Values of band gaps for crystals of space group Cm that contain sulfur

Below are 13 crystals of space group Cm that contain sulfur. Their band gaps come from calculations with PBE+D3(BJ), run in CP2K. Unlike the other columns, the mean atomic mass was not computed. It is simply read off from the formula.

| crystal | band gap (eV) | mean atomic mass (u) |
|---|---|---|
| Ga6SeS5 | 1.214 | 55 |
| Al8Se7S | 1.203 | 50 |
| Ga8Se7S | 0.802 | 71 |
| InBi2SbS6 | 0.759 | 85 |
| BiSbS3 | 0.523 | 85 |
| Cd3TeSeS | 0.508 | 96 |
| GaIn5Se4S2 | 0.475 | 85 |
| Al4Ga2Tl6Se9S3 | 0.373 | 95 |
| In6Se5S | 0.359 | 93 |
| In3TeSeS | 0.357 | 97 |
| In8Se7S | 0.321 | 94 |
| Sb6Te6Se2S | 0.301 | 112 |
| Al2Ga4Tl6Se9S3 | 0.194 | 99 |

For the band gap, the two ends of the range are Ga6SeS5 and Al2Ga4Tl6Se9S3. Ga6SeS5 sits at the top with 1.214 eV, and Al2Ga4Tl6Se9S3 sits at the bottom with 0.194 eV. The band gap and the mean atomic mass tend to move in opposite directions. A crystal with a larger band gap usually has a lower mean atomic mass. The tendency does not hold everywhere. Take Cd3TeSeS and In6Se5S. The band gap of Cd3TeSeS is 0.508 eV and that of In6Se5S is 0.359 eV, so Cd3TeSeS has the larger band gap. Even so, the mean atomic mass of Cd3TeSeS is higher than that of In6Se5S, 96 u compared with 93 u. In Al8Se7S 1.203 eV, Ga8Se7S 0.802 eV, In8Se7S 0.321 eV, a single element is swapped for the next member of its group. With each swap the band gap goes down.

The band gaps here come from PBE+D3(BJ), and such band gaps are usually smaller than measured ones.